Calculated mean nearest-neighbour distance, minimum optical phonon frequency and maximum zone-centre phonon frequency without LO shift of crystals that contain bismuth

Listed below are the mean nearest-neighbour distance, minimum optical phonon frequency and maximum zone-centre phonon frequency without LO shift of 13 crystals that contain bismuth. All values are calculated, with PET-OMat-S+D3(BJ) as the method and UPET 0.3.1 as the program.

```
crystal      structure  mean nearest-neighbour distance (Å)  min. optical phonon at Γ (cm⁻¹)  max. phonon at Γ, no LO shift (cm⁻¹)
BiSeS             C2/m                                 2.57                               12                                465.14
TaNb2BiO10         P-4                                 1.90                               48                                924.90
BaNb2Bi2O11       R-3m                                 2.04                             -122                                899.81
Bi3SbTe5Se          Pm                                 3.01                               36                                157.06
Bi2SeO2         I4/mmm                                 2.51                               61                                435.70
BiPTe2Se           R3m                                 2.86                               48                                292.07
Bi6Te4Se3S2         Cm                                 2.95                               34                                191.60
CaMg2BiAs         P3m1                                 2.80                               82                                264.06
Bi3SbTe5S           Cm                                 2.97                               32                                217.48
BiSbTe3           P2/m                                 3.05                               37                                153.39
BiSb3Te3S3         R3m                                 2.84                               13                                223.61
NaBeBi        P6_3/mmc                                 2.75                               40                                493.46
BiClO           P4/nmm                                 2.57                               72                                483.49
```

On the whole, mean nearest-neighbour distance and maximum zone-centre phonon frequency without LO shift move in opposite directions across the table, although individual crystals depart from this. This does not hold for NaBeBi and Bi2SeO2. The mean nearest-neighbour distance is 2.75 Å for NaBeBi and 2.51 Å for Bi2SeO2, while the maximum zone-centre phonon frequency without LO shift is 493.46 cm⁻¹ and 435.70 cm⁻¹, so the maximum zone-centre phonon frequency without LO shift of NaBeBi is higher. The values of mean nearest-neighbour distance are bounded by those of BiSbTe3 and TaNb2BiO10, at 3.05 Å and 1.90 Å respectively. Where a phonon frequency in the table is listed as negative, the frequency is in fact imaginary. This means that the crystal is not stable in the structure considered. It remains outside the scope of such calculations to show whether all these crystals can be made, and some are known only on paper.